The mean nearest-neighbour distance, lattice parameter c and density of crystals of space group P312 that contain tungsten

We collect here the mean nearest-neighbour distance, lattice parameter c and density of 6 crystals of space group P312 that contain tungsten. PET-OMAD-S calculations in UPET 0.3.1 provide every value.

```
crystal    mean nearest-neighbour distance (Å)  c (Å)  density (g/cm³)
TiAl10W                                  2.755  8.927             4.50
Al10WMo                                  2.737  8.835             5.03
TaAl7Rh3W                                2.666  8.685             8.06
NbAl7Rh3W                                2.665  8.653             7.24
TiAl7Rh3W                                2.663  8.642             6.90
Al7Rh3WMo                                2.643  8.482             7.44
```

At the top of the range in mean nearest-neighbour distance stands TiAl10W with 2.755 Å. At the bottom stands Al7Rh3WMo with 2.643 Å. The order by mean nearest-neighbour distance and the order by lattice parameter c coincide for every crystal in the table.